With PET-OMat-S+D3(BJ) in UPET, the surface energy and mean nearest-neighbour distance were calculated for 8 films that contain gallium, and the table collects the results.

```
crystal,crystal structure,film,surface energy (J/m²),mean nearest-neighbour distance (Å)
AgGaS2(110),I-42d,6.1 Å,0.60,2.2936
Ga3SbAsP(100),Imm2,4.0 Å,0.66,2.4012
Ga3Sb2P(100),Imm2,8.3 Å,0.71,2.4538
GaAlAs2(11-20),P3m1,6.0 Å,0.84,2.4475
GaAlP2(100),P-4m2,5.8 Å,1.13,2.3397
AlGa2In3N6(10-10),P31m,15.2 Å,1.47,1.9639
AlGaO3(11-20),R3c,9.9 Å,1.96,1.8622
Ti2GaPt2Sb(110),I-42d,10.7 Å,2.13,2.5530
```

Of the crystals listed, Ti2GaPt2Sb(110) has the largest mean nearest-neighbour distance, at 2.5530 Å, and AlGaO3(11-20) the smallest mean nearest-neighbour distance, at 1.8622 Å. The surface energy does not follow the mean nearest-neighbour distance in any clear way here.